This table collects calculated band gaps for 10 crystals of space group R3m. The calculations were carried out in GPAW with SCAN. All structures had first been relaxed with PBE, and these relaxed structures were then used for the calculations. It should be said that the mean atomic mass is taken from the formula and is not an output of the calculations.

```
crystal    mean atomic mass (u)  band gap (eV)
CrCdTe2                  104.90           0.00
Li2Au                     70.28           0.00
NbSiC2                    36.25           0.00
Si5GeSn2                  56.31           0.20
Si3Sn                     50.74           0.38
GeSiC2                    31.18           0.56
MgCdTe2                   97.98           1.60
TiSnPb2O6                 67.70           2.93
BaTiO3                    46.64           3.00
CsNaICl                   79.56           4.01
```

Taking the 4 crystals that contain silicon on their own gives a mean band gap of 0.29 eV, while the rest of the table averages 1.92 eV. The mean atomic mass and the band gap do not appear to be related in any obvious way here.